Listed below are 9 point defects in crystals that contain tellurium together with their defect formation energy and gap between filled and empty levels, as calculated in VASP at the PBE+D3(BJ) level.

\begin{tabular}{lrrrr}
\hline
crystal & crystal structure & defect & defect formation energy (eV) & gap between filled and empty levels (eV) \\
\hline
Mo4TeSe4S3 & Cm & S-on-Se antisite (site 3 of 4), cell of 24 atoms & -0.489 & 0.615 \\
Mo2TeSe2S & P3m1 & Se-on-Te antisite, cell of 24 atoms & -0.784 & 0.433 \\
Sb2Te2Se & P1 & Te vacancy (site 1 of 4), cell of 29 atoms & 1.391 & 0.235 \\
Sb4Te5Se & C2/m & Te vacancy (site 1 of 3), cell of 29 atoms & 1.465 & 0.166 \\
BiSb3Te6 & R3m & Te vacancy (site 1 of 6), cell of 29 atoms & 1.580 & 0.131 \\
Mo2Te2SeS & P3m1 & Cu interstitial, cell of 25 atoms & 1.339 & 0.000 \\
WMoTeSe3 & Imm2 & W vacancy (next to 2 Se and 4 Te), cell of 23 atoms & 3.007 & 0.000 \\
W4TeSe7 & P3m1 & Te-on-W antisite (site 3 of 4), cell of 36 atoms & 4.170 & 0.000 \\
SnBi2Sb2Te7 & P-3m1 & Bi vacancy, cell of 35 atoms & 2.020 & 0.000 \\
\hline
\end{tabular}

Of the crystals in the table, 3 contain sulfur. Their gap between filled and empty levels averages 0.349 eV, against 0.089 eV for the others. As a general trend, a crystal with a higher defect formation energy tends to have a smaller gap between filled and empty levels. One case running against this is the Te vacancy in BiSb3Te6, whose defect formation energy (1.580 eV) exceeds that of the Cu interstitial in Mo2Te2SeS (1.339 eV) while its gap between filled and empty levels (0.131 eV) is larger than that of the Cu interstitial in Mo2Te2SeS (0.000 eV). The defects are neutral, and their energies refer to atoms exchanged with the pure elements.